### Calculated surface energy and work function for films with (100) faces

Here we look at 15 films with (100) faces. For each one the table gives surface energy and work function, calculated with PBEsol using SIESTA.

<table>
<tr><th>crystal</th><th>crystal structure</th><th>film</th><th>surface energy (J/m²)</th><th>work function (eV)</th></tr>
<tr><td>SrCdSi3(100)</td><td>I4mm</td><td>4.6 Å</td><td>0.70</td><td>3.78</td></tr>
<tr><td>SrSnP(100)</td><td>P4/nmm</td><td>6.5 Å</td><td>0.79</td><td>3.09</td></tr>
<tr><td>SrPd2As2(100)</td><td>P4/nmm</td><td>4.4 Å</td><td>0.91</td><td>3.79</td></tr>
<tr><td>AlIn4SbP4(100)</td><td>I-4</td><td>4.7 Å</td><td>0.95</td><td>4.12</td></tr>
<tr><td>BaSrRuO4(100)</td><td>I4mm</td><td>3.9 Å</td><td>0.99</td><td>2.29</td></tr>
<tr><td>V2SeS(100)</td><td>Pmmn</td><td>4.8 Å</td><td>1.22</td><td>4.07</td></tr>
<tr><td>Y3Ru(100)</td><td>Pnma</td><td>7.2 Å</td><td>1.22</td><td>1.76</td></tr>
<tr><td>Pt2SiSn(100)</td><td>Pmn2_1</td><td>3.6 Å</td><td>1.25</td><td>4.32</td></tr>
<tr><td>TiSi(100)</td><td>Cmmm</td><td>7.2 Å</td><td>1.83</td><td>3.67</td></tr>
<tr><td>RuAsP(100)</td><td>Pmn2_1</td><td>7.3 Å</td><td>1.89</td><td>4.43</td></tr>
<tr><td>CoCuSi2(100)</td><td>Pmn2_1</td><td>5.1 Å</td><td>2.17</td><td>4.42</td></tr>
<tr><td>NbAl2Ni(100)</td><td>I-4m2</td><td>5.7 Å</td><td>2.23</td><td>3.98</td></tr>
<tr><td>CoNiSi2(100)</td><td>P2_1</td><td>8.8 Å</td><td>2.52</td><td>4.91</td></tr>
<tr><td>WP(100)</td><td>I4_1md</td><td>4.8 Å</td><td>2.74</td><td>4.79</td></tr>
<tr><td>Ni3Mo(100)</td><td>Pmmn</td><td>4.2 Å</td><td>2.82</td><td>4.79</td></tr>
</table>

On the whole, a larger work function goes with a higher surface energy in this table. A few crystals may not follow this. The tendency does not hold everywhere. Take AlIn4SbP4(100) and TiSi(100). The work function of AlIn4SbP4(100) is 4.12 eV and that of TiSi(100) is 3.67 eV, so AlIn4SbP4(100) has the larger work function. Even so, the surface energy of AlIn4SbP4(100) is lower than that of TiSi(100), 0.95 J/m² compared with 1.83 J/m². For the work function, the two ends of the range are CoNiSi2(100) and Y3Ru(100). CoNiSi2(100) sits at the top with 4.91 eV, and Y3Ru(100) sits at the bottom with 1.76 eV. The 3 crystals that contain ruthenium have a mean work function of 2.83 eV. For the rest, the mean is 4.14 eV.